# Table of surface energy and mean nearest-neighbour distance for films with (001) faces that contain molybdenum

Using UPET 0.3.1 with PET-MAD-S 1.6, I obtained the surface energy and mean nearest-neighbour distance of 13 films with (001) faces that contain molybdenum, listed in the table below.

| crystal | crystal structure | film | surface energy (J/m²) | mean nearest-neighbour distance (Å) |
|---|---|---|---|---|
| CaMoO4(001) | I4_1/a | 5.7 Å | 0.5 | 1.859 |
| In2MoO6(001) | P4_2/mnm | 19.3 Å | 1.4 | 1.960 |
| WMo2Si6(001) | C222 | 6.6 Å | 1.9 | 2.538 |
| TiMo2Si6(001) | C222 | 12.9 Å | 2.0 | 2.509 |
| MoSi2(001) | I4/mmm | 15.6 Å | 2.1 | 2.546 |
| Ta2Nb2Mo2C3(001) | C2/m | 20.9 Å | 2.5 | 2.139 |
| Ta2Mo(001) | Fmmm | 20.4 Å | 2.6 | 2.713 |
| TiMo(001) | P2_1/m | 15.2 Å | 2.6 | 2.596 |
| IrMo(001) | Pmma | 9.7 Å | 2.7 | 2.672 |
| HfMoSi(001) | Pnma | 16.3 Å | 2.7 | 2.573 |
| WMo(001) | Pmmm | 4.4 Å | 3.1 | 2.586 |
| W3Mo4(001) | C2/m | 15.7 Å | 3.4 | 2.653 |
| Mo(001) | bcc | 4.7 Å | 3.4 | 2.641 |

As a rule, though with some exceptions, I find a higher surface energy for crystals whose mean nearest-neighbour distance is larger. This does not hold for Ta2Mo(001) and WMo(001). Although the mean nearest-neighbour distance of Ta2Mo(001) is larger (2.713 Å compared with 2.586 Å), its surface energy of 2.6 J/m² is lower than the 3.1 J/m² of WMo(001).